# Computed elastic constant C11, Poisson's ratio and Debye temperature for crystals that contain phosphorus

Calculations with PET-OMat-S in UPET gave the elastic constant C11, Poisson's ratio and Debye temperature listed here for 9 crystals that contain phosphorus.

| crystal | structure | C11 (GPa) | Poisson's ratio | elastic Debye temperature (K) |
|---|---|---|---|---|
| ZnSiAsP | R3m | 99.00 | 0.33 | 309.51 |
| ScCo3P2 | P6/mmm | 281.55 | 0.29 | 534.12 |
| TiCoP | half-Heusler | 301.73 | 0.27 | 586.51 |
| GaInP2 | P3m1 | 116.84 | 0.26 | 338.52 |
| Ga3In2As4P | I-4m2 | 105.35 | 0.26 | 285.45 |
| Al3As2P | I-4m2 | 135.45 | 0.26 | 422.88 |
| SrPH | R3m | 64.45 | 0.25 | 307.85 |
| Ga3B2P5 | R3m | 179.47 | 0.23 | 527.11 |
| LiZrSiP | P4/nmm | 229.79 | 0.17 | 569.03 |

As a tendency, crystals with a higher Debye temperature also showed a higher elastic constant C11. ZnSiAsP and Ga3In2As4P went against this. ZnSiAsP had the higher Debye temperature, 309.51 K against 285.45 K, but its elastic constant C11, 99.00 GPa, was lower than the 105.35 GPa of Ga3In2As4P. The Debye temperature of ScCo3P2 (534.12 K) was close to that of Ga3B2P5 (527.11 K), yet their elastic constant C11 differed clearly, 281.55 GPa against 179.47 GPa.